We calculated volume per atom and density for 13 crystals of space group P6_3/mmc that contain oxygen. The runs used MACE-MPA-0+D3(BJ) in MACE. Results are in the table. Mean atomic mass is included for reference. It is derived from the formula alone.

```
crystal  volume per atom (Å³)  mean atomic mass (u)  density (g/cm³)
CsInO2                   17.2                  69.9              6.7
RhAgO2                   12.9                  60.7              7.8
LuGaO3                   11.9                  58.5              8.2
InCuO2                   14.0                  52.6              6.2
SnO2                     29.8                  50.2              2.8
BaMnO3                   14.1                  48.1              5.6
GaCuO2                   11.2                  41.3              6.1
SrMnO3                   12.5                  38.1              5.1
GeO2                     21.2                  34.9              2.7
ScGaO3                   11.2                  32.5              4.8
AlCuO2                   10.1                  30.6              5.1
TiO2                     24.7                  26.6              1.8
Na2CO3                   12.5                  17.7              2.3
```

The density of LuGaO3 is the highest in the set (8.2 g/cm³). The density of TiO2 is the lowest (1.8 g/cm³). In most cases, a higher density goes with a higher mean atomic mass. Compare SrMnO3 and SnO2. Density: 5.1 g/cm³ and 2.8 g/cm³. Mean atomic mass: 38.1 u and 50.2 u. So SrMnO3 has the higher density but the lower mean atomic mass. Density is mean atomic mass divided by volume per atom. SnO2 has the heavier atoms, but its volume per atom is 29.8 Å³, against 12.5 Å³ for SrMnO3. That makes SnO2 the less dense one. The density increases step by step down the group: AlCuO2 5.1 g/cm³, GaCuO2 6.1 g/cm³, InCuO2 6.2 g/cm³.